We calculated the maximum gap near the Fermi level, change in volume per atom and distance to the site's neighbours of 9 point defects in crystals that contain magnesium with PBEsol, using VASP, and the results are collected in the table.

| crystal | crystal structure | defect | max. gap near the Fermi level (eV) | change in volume (%) | mean distance to neighbours (Å) |
|---|---|---|---|---|---|
| MgZn2CdSe4 | Pm | 25% Ga | 0.534 | 2.454 | 2.57 |
| MgZnCd2Te4 | I-4 | 12.5% Bi | 0.615 | 0.689 | 2.80 |
| MgGeAs2 | I-42d | Be-doped, cell of 40 atoms | 0.701 | −2.083 | 2.32 |
| MgZn2Cd3Te6 | P3m1 | Cl-doped, cell of 36 atoms | 0.707 | 0.647 | 2.91 |
| MgHgS2 | P3m1 | 11.1% Ga | 0.766 | −0.440 | 2.31 |
| MgCuO2 | P2_1/m | Ag-doped, cell of 32 atoms | 0.890 | 1.662 | 2.36 |
| MgZn5Se3S3 | P3m1 | Cu-doped, cell of 36 atoms | 1.305 | −0.678 | 2.35 |
| MgAl2O4 | R3m | 12.5% Ge | 2.596 | 2.895 | 2.06 |
| MgZnAl4O8 | F-43m | 12.5% N | 3.291 | 1.821 | 1.96 |

Between the maximum gap near the Fermi level and the change in volume per atom there is no clear relation in this table. Of all the crystals listed, MgAl2O4 with 12.5% Ge has the largest change in volume per atom (2.895 %) and Be-doped MgGeAs2 the smallest (−2.083 %). Compare Be-doped MgGeAs2 with Cl-doped MgZn2Cd3Te6. The maximum gap near the Fermi level is almost equal (0.701 eV against 0.707 eV), while the change in volume per atom is −2.083 % for the one and 0.647 % for the other. The mean change in volume per atom is 2.126 % for the 3 crystals that contain oxygen and 0.098 % for all the others.